**Crystals that contain aluminium: band gap and volume per atom**

This table lists band gap and volume per atom for 12 crystals that contain aluminium, all calculated with revPBE in Quantum ESPRESSO.

| crystal | structure | band gap (eV) | volume per atom (Å³) |
|---|---|---|---|
| ScAl2N3 | P3m1 | 2.992 | 12.1 |
| YAl2N3 | P3m1 | 2.145 | 13.2 |
| GaAlP2 | P3m1 | 1.550 | 21.2 |
| TaAlGe2O6 | P4/mmm | 1.376 | 11.8 |
| AlGa2InP4 | P-42m | 1.335 | 22.5 |
| Al3SbAsP | P3m1 | 0.584 | 25.0 |
| Zr3Al | Cu3Au type | 0.000 | 21.3 |
| NbAlC | P4/nmm | 0.000 | 13.4 |
| La2AlPtSi2 | Imm2 | 0.000 | 23.0 |
| AlNi | CsCl type | 0.000 | 12.3 |
| Mg2AlPd | F-43m | 0.000 | 17.2 |
| NbAlB4 | Pmmm | 0.000 | 8.9 |

- If you try to line up volume per atom against band gap here, no pattern really shows up.
- Of all the crystals listed, Al3SbAsP comes out with the largest volume per atom, 25.0 Å³, while NbAlB4 has the smallest, 8.9 Å³.
- With volume per atom at 21.2 Å³ and 21.3 Å³, GaAlP2 and Zr3Al are practically twins there, but not in band gap, where they have 1.550 eV and 0.000 eV.

Measured volumes are usually a bit smaller than those from revPBE, so the calculated densities run slightly low.